For 7 point defects in crystals that contain silicon I calculated the density of states near the Fermi level, distance to the site's neighbours and change in volume per atom with PBEsol, running the calculations in GPAW. The results are in the table that follows.

| crystal | crystal structure | defect | DOS within 0.4 eV of the Fermi level (states/eV per atom) | mean distance to neighbours (Å) | change in volume (%) |
|---|---|---|---|---|---|
| SiGe3Sn2 | P3m1 | 25% In | 0.18 | 2.63 | -0.4 |
| NiSiAs | half-Heusler | Ga-doped, cell of 24 atoms | 0.53 | 2.50 | 0.3 |
| TaSiC2 | P3m1 | Al-doped, cell of 36 atoms | 0.27 | 2.05 | 0.8 |
| TiCoSi | P-62m | 16.7% As | 0.76 | 2.44 | 0.9 |
| CoIrSi4 | P4/mmm | Au-doped, cell of 24 atoms | 0.28 | 2.55 | 1.8 |
| Si2GeSnC2 | Cm | 25% B | 0.12 | 2.05 | 2.3 |
| W3MoSi4Ge4 | I4mm | 25% In | 0.27 | 2.77 | 5.0 |

Of all the crystals here, W3MoSi4Ge4 with 25% In has the largest change in volume per atom (5.0 %), while SiGe3Sn2 with 25% In has the smallest (-0.4 %). If I sort the crystals by change in volume per atom, the densities of states near the Fermi level show no clear pattern along the list.